For 10 crystals of space group Amm2 we compute the mean nearest-neighbour distance, Young's modulus, Debye temperature and bulk modulus with MACE-MPA-0 in MACE 0.3.16. The table gives the values. We do not establish here that all of these crystals can be made. Some of them exist only on paper.

```
crystal        mean nearest-neighbour distance (Å)  Young's modulus (GPa)  elastic Debye temperature (K)  bulk modulus (GPa)
Ba2Zr4SnPbO12                               2.1928                  148.1                         402.66              129.03
ZrTi3N4O2                                   1.9137                   95.8                         425.50              143.11
Sc3ZrHf2FeTe2                               2.8188                   97.2                         264.05               79.99
ZrHfCo4Si3Ge                                2.3666                  234.4                         468.08              180.80
ZnCdSi4O10                                  1.7525                  184.0                         602.34              167.75
Fe3CoNiPt                                   2.5481                  186.1                         368.96              177.62
Ni2Pd4Ge3                                   2.4487                   77.7                         233.43              141.60
Zr3CoPd2Ge3                                 2.5870                  190.3                         384.47              151.16
Al3CoNiCu                                   2.4255                  144.5                         440.79              136.95
GaIn3As3P                                   2.5424                   63.8                         241.62               58.17
```

Sorting by mean nearest-neighbour distance, we find that the Debye temperature mostly falls as the mean nearest-neighbour distance rises. A comparison of Zr3CoPd2Ge3 and Ni2Pd4Ge3 runs against this tendency. Zr3CoPd2Ge3 has the larger mean nearest-neighbour distance of the two (2.5870 Å against 2.4487 Å), while its Debye temperature (384.47 K) is higher than that of Ni2Pd4Ge3 (233.43 K). A further exception appears for ZrHfCo4Si3Ge and ZrTi3N4O2. Although ZrHfCo4Si3Ge has the larger mean nearest-neighbour distance, with 2.3666 Å against 1.9137 Å for ZrTi3N4O2, the calculation gives ZrHfCo4Si3Ge a Debye temperature of 468.08 K, which is higher than the 425.50 K of ZrTi3N4O2. Grouping the 3 crystals that contain oxygen gives a mean Debye temperature of 476.83 K. Outside this group the mean is 343.06 K.